Data: density, band gap and volume per atom of crystals of space group Pmm2 that contain selenium

The table lists density, band gap and volume per atom for 12 crystals of space group Pmm2 that contain selenium, calculated with r2SCAN in VASP 6.6.1.

| crystal | density (g/cm³) | band gap (eV) | volume per atom (Å³) |
|---|---|---|---|
| MgCdSeS | 4.0 | 2.161 | 25.666 |
| AlCuSeS | 4.2 | 1.563 | 19.848 |
| Cd4TeSe2S | 5.4 | 0.825 | 29.422 |
| CdPbSeS | 5.6 | 1.155 | 32.111 |
| Zn8Te7Se | 5.6 | 1.534 | 27.770 |
| Cu2ZnSnSe4 | 5.6 | 0.000 | 23.204 |
| Cd4Te3Se | 5.6 | 0.975 | 33.575 |
| ZnPbSeS | 5.6 | 0.677 | 28.247 |
| Zn3HgTe2Se2 | 6.2 | 0.714 | 27.179 |
| Ta3NbSe10 | 6.5 | 0.000 | 26.211 |
| TlCuSeS | 6.6 | 0.000 | 23.968 |
| HgPbSeS | 6.6 | 0.527 | 32.564 |

Band gap shows no steady trend down the group in the series ZnPbSeS 0.677 eV, CdPbSeS 1.155 eV, HgPbSeS 0.527 eV. Density and band gap tend to move in opposite directions: where density is higher, band gap is mostly smaller.

Compare Zn8Te7Se and Cd4TeSe2S: density 5.6 g/cm³ against 5.4 g/cm³, band gap 1.534 eV against 0.825 eV. Here the higher density comes with a band gap that is larger. The mean band gap is 1.279 eV among the 4 crystals that contain cadmium and 0.627 eV among the others. Calculations of this kind do not determine which crystals can be made. Some of those listed exist only on paper.